The table lists the maximum atomic spin moment, degree of spin polarisation near the Fermi level and density of states near the Fermi level of 17 crystals of space group C2/m, calculated with r2SCAN in the unnamed code. The crystal structures had previously been relaxed with PBE. The mean atomic mass is fixed by the formula and is not an output of the calculations.

```
crystal    max. spin moment of an atom (μB)  degree of spin polarisation (%)  mean atomic mass (u)  DOS within 0.2 eV of the Fermi level (states/eV per atom)
CoCu                                    1.9                            65.32                  61.2                                                      0.722
MgNiPd2O4                               0.4                            58.11                  45.0                                                      0.256
FeNiPd2O4                               3.6                            46.95                  48.9                                                      0.471
Ni2AgAu                                 0.7                            65.59                 105.6                                                      0.939
Ni3Pt                                   0.9                            74.68                  92.8                                                      1.130
FeNi                                    3.0                            65.05                  57.3                                                      0.780
CoNi2Pt                                 2.0                            70.33                  92.8                                                      1.011
NiPt                                    1.0                            69.86                 126.9                                                      1.036
HfVCr4C4                                1.4                            50.38                  48.5                                                      0.664
MnNiPd2O4                               2.8                            43.61                  48.8                                                      0.280
MnFe6                                   3.1                            58.32                  55.7                                                      0.725
Cr3Te4                                  3.5                            97.64                  95.2                                                      0.285
Nb3Cr2N5                                2.4                            13.65                  45.3                                                      0.379
Fe3Ni4                                  3.0                            62.94                  57.5                                                      0.787
Nb4VN5                                  1.5                            20.74                  49.3                                                      0.461
CoNiPd2O4                               1.1                            71.47                  49.3                                                      0.354
Fe2Co5                                  2.9                            59.09                  58.1                                                      0.656
```

The extremes of maximum atomic spin moment are FeNiPd2O4 with 3.6 μB and MgNiPd2O4 with 0.4 μB. No clear link between the degree of spin polarisation near the Fermi level and the maximum atomic spin moment can be seen here. Crystals that contain iron (5 of them) have an average maximum atomic spin moment of 3.1 μB, and the others one of 1.6 μB. With almost equal degrees of spin polarisation near the Fermi level, 58.11 % for MgNiPd2O4 and 59.09 % for Fe2Co5, the two still differ clearly in maximum atomic spin moment (0.4 μB, 2.9 μB). Whether each of these crystals can be made is not something such calculations reveal, and some are known only on paper.